The following table reports calculated volume per atom and formation energy for 8 crystals that contain hydrogen, obtained with SevenNet-l3i5 in SevenNet.

| crystal | structure | volume per atom (Å³) | formation energy (eV/atom) |
|---|---|---|---|
| ZrTiH2 | Pm | 11.7 | −0.405 |
| Li2Au3H6 | C2/m | 12.6 | 0.002 |
| CoH3 | R-3c | 5.3 | 0.298 |
| SrGaSiH | P3m1 | 18.9 | −0.405 |
| NbBiH2O6 | R-3 | 10.0 | −1.179 |
| HfTiH2 | Pm | 11.4 | −0.424 |
| NaTa2HO6 | R3 | 12.8 | −2.214 |
| Zn2PH | P-6m2 | 16.7 | 0.248 |

Within this set, the volume per atom and the formation energy show no clear relation to each other. Li2Au3H6 and NaTa2HO6 have nearly the same volume per atom (12.6 Å³ and 12.8 Å³) but clearly different values of the formation energy (0.002 eV/atom and −2.214 eV/atom).

Calculations of this kind do not show whether all of these crystals can be made, and some of them exist only on paper.